# Minimum optical phonon frequency and maximum zone-centre phonon frequency without LO shift of crystals that contain nickel

This report covers 9 crystals that contain nickel. Their minimum optical phonon frequency and maximum zone-centre phonon frequency without LO shift were obtained from PET-OMat-S calculations carried out with UPET. We list the mean atomic mass as well, but it is fixed by the formula and not computed in these runs.

```json
[
  {"crystal": "Al3Ni2Ag", "structure": "P2/m", "min. optical phonon at Γ (cm⁻¹)": 95.91, "mean atomic mass (u)": 51, "max. phonon at Γ, no LO shift (cm⁻¹)": 335},
  {"crystal": "Al6NiPt", "structure": "P-6m2", "min. optical phonon at Γ (cm⁻¹)": -185.95, "mean atomic mass (u)": 52, "max. phonon at Γ, no LO shift (cm⁻¹)": 384},
  {"crystal": "Co4Ni4Si3Ge", "structure": "Pm", "min. optical phonon at Γ (cm⁻¹)": 117.88, "mean atomic mass (u)": 52, "max. phonon at Γ, no LO shift (cm⁻¹)": 392},
  {"crystal": "NiPdSi", "structure": "P6_3/mmc", "min. optical phonon at Γ (cm⁻¹)": -103.37, "mean atomic mass (u)": 64, "max. phonon at Γ, no LO shift (cm⁻¹)": 363},
  {"crystal": "NiIr2Si6", "structure": "P-3m1", "min. optical phonon at Γ (cm⁻¹)": 67.52, "mean atomic mass (u)": 68, "max. phonon at Γ, no LO shift (cm⁻¹)": 357},
  {"crystal": "Al3NiPtRh", "structure": "P4mm", "min. optical phonon at Γ (cm⁻¹)": 74.66, "mean atomic mass (u)": 73, "max. phonon at Γ, no LO shift (cm⁻¹)": 349},
  {"crystal": "CoNi4Pd5", "structure": "P-6m2", "min. optical phonon at Γ (cm⁻¹)": 32.66, "mean atomic mass (u)": 83, "max. phonon at Γ, no LO shift (cm⁻¹)": 246},
  {"crystal": "CoNi2Pt", "structure": "Cmmm", "min. optical phonon at Γ (cm⁻¹)": 99.18, "mean atomic mass (u)": 93, "max. phonon at Γ, no LO shift (cm⁻¹)": 267},
  {"crystal": "FeNi2Pt2", "structure": "Imm2", "min. optical phonon at Γ (cm⁻¹)": 89.46, "mean atomic mass (u)": 113, "max. phonon at Γ, no LO shift (cm⁻¹)": 241}
]
```

The maximum zone-centre phonon frequency without LO shift spans the range from 241 cm⁻¹ for FeNi2Pt2 to 392 cm⁻¹ for Co4Ni4Si3Ge. There is a tendency in the table: a higher maximum zone-centre phonon frequency without LO shift mostly comes with a lower mean atomic mass.

An example that breaks the trend is NiPdSi, which has a higher maximum zone-centre phonon frequency without LO shift than Al3Ni2Ag (363 cm⁻¹ and 335 cm⁻¹) but a mean atomic mass that is higher (64 u and 51 u). The 3 crystals that contain silicon have a mean maximum zone-centre phonon frequency without LO shift of 371 cm⁻¹, the others one of 304 cm⁻¹.

In the phonon table, a negative frequency stands for an imaginary one. Where one appears, the structure is not stable in this form.